For 8 carbon vacancies, defect formation energy and outward shift of the neighbours were computed. The method was MACE-MPA-0, and the program was MACE 0.3.16. The table shows the results.

| crystal | crystal structure | defect | defect formation energy (eV) | mean outward shift of neighbours (Å) |
|---|---|---|---|---|
| Hf2TiC2N | I4mm | C vacancy (next to 5 Hf and 1 Ti), cell of 29 atoms | 1.76 | 0.08 |
| B4C | R-3m | C vacancy (2-fold site), cell of 29 atoms | 0.46 | 0.20 |
| TaNbC2 | R-3m | C vacancy (next to 3 Nb and 3 Ta), cell of 31 atoms | 0.18 | 0.05 |
| Ti3Ta3Si2C4 | P3m1 | C vacancy (site 3 of 4), cell of 47 atoms | 2.22 | 0.04 |
| C | C2/m | C vacancy (site 4 of 4), cell of 31 atoms | 4.62 | 0.14 |
| ZrNbC2 | R-3m | C vacancy, cell of 27 atoms | 0.61 | 0.10 |
| Si2Ge3C3 | P3m1 | C vacancy (site 1 of 3), cell of 31 atoms | 0.66 | 0.15 |
| Hf2Ti2CN3 | R-3m | C vacancy, cell of 31 atoms | 1.68 | 0.10 |

The outward shift of the neighbours is largest for the C vacancy in B4C (0.20 Å) and smallest for the C vacancy in Ti3Ta3Si2C4 (0.04 Å). Sorting by defect formation energy gives no clear order in the outward shift of the neighbours. Split the table by whether the crystals contain titanium. The 3 that do have a mean outward shift of the neighbours of 0.07 Å. The others have a mean of 0.13 Å.

The defects carry no charge. Their energies assume atoms are exchanged with the pure elements.